Table of change in volume per atom and gap between filled and empty levels for tellurium-doped crystals that contain sulfur

For each of 11 tellurium-doped crystals that contain sulfur, the table gives change in volume per atom and gap between filled and empty levels. The values come from calculations with PBE, carried out in VASP 6.6.1.

```
crystal     crystal structure                      defect  change in volume (%)  gap between filled and empty levels (eV)
Zn2Cd2HgS5                R3m  Te-doped, cell of 30 atoms                 2.384                                       0.7
Mg2SeS                  P-4m2  Te-doped, cell of 32 atoms                 1.583                                       2.4
Mg2SnPb3S6               P3m1  Te-doped, cell of 36 atoms                 1.779                                       0.1
CdCu2GeS4              Pmn2_1  Te-doped, cell of 32 atoms                 2.481                                       0.2
ZnS                    P6_3mc  Te-doped, cell of 48 atoms                 1.715                                       1.6
Pb2SeS                   R-3m  Te-doped, cell of 28 atoms                 1.254                                       0.5
LaCuSO                 P4/nmm  Te-doped, cell of 32 atoms                 2.769                                       1.6
Cd3SeS2                    C2  Te-doped, cell of 24 atoms                 2.342                                       0.1
Cd4Se3S                 P-43m  Te-doped, cell of 32 atoms                 2.043                                       0.5
Zn2HgSeS2                P3m1  Te-doped, cell of 36 atoms                 0.691                                       0.0
Hf2Si2SeS                P4mm  Te-doped, cell of 24 atoms                18.256                                       0.0
```

A relation between gap between filled and empty levels and change in volume per atom cannot be made out from these values.